Table of formation energy and mean nearest-neighbour distance for crystals that contain titanium

The table below lists the formation energy and mean nearest-neighbour distance of 8 crystals that contain titanium, all calculated with MACE-MPA-0 in MACE 0.3.16.

\begin{tabular}{lrr}
\hline
crystal & formation energy (eV/atom) & mean nearest-neighbour distance (Å) \\
\hline
TiWC2 (P-4m2) & -0.082 & 2.001 \\
LuYTi2O6 (P4/mmm) & -3.064 & 2.092 \\
Sr2TiSnO6 (Pmm2) & -2.809 & 2.106 \\
Hf3TiO8 (P-43m) & -3.561 & 2.009 \\
TiTaGe2 (Immm) & -0.293 & 2.625 \\
TiIrSi (P-62m) & -0.953 & 2.508 \\
Sr2TiTaO6 (P4/mmm) & -3.199 & 2.146 \\
TiGeO4 (Immm) & -2.394 & 1.836 \\
\hline
\end{tabular}

The formation energy is highest for TiWC2 (-0.082 eV/atom) and lowest for Hf3TiO8 (-3.561 eV/atom). If you sort the crystals by formation energy, the mean nearest-neighbour distance jumps around without any clear trend. The 5 crystals that contain oxygen have a mean formation energy of -3.005 eV/atom, the others one of -0.443 eV/atom.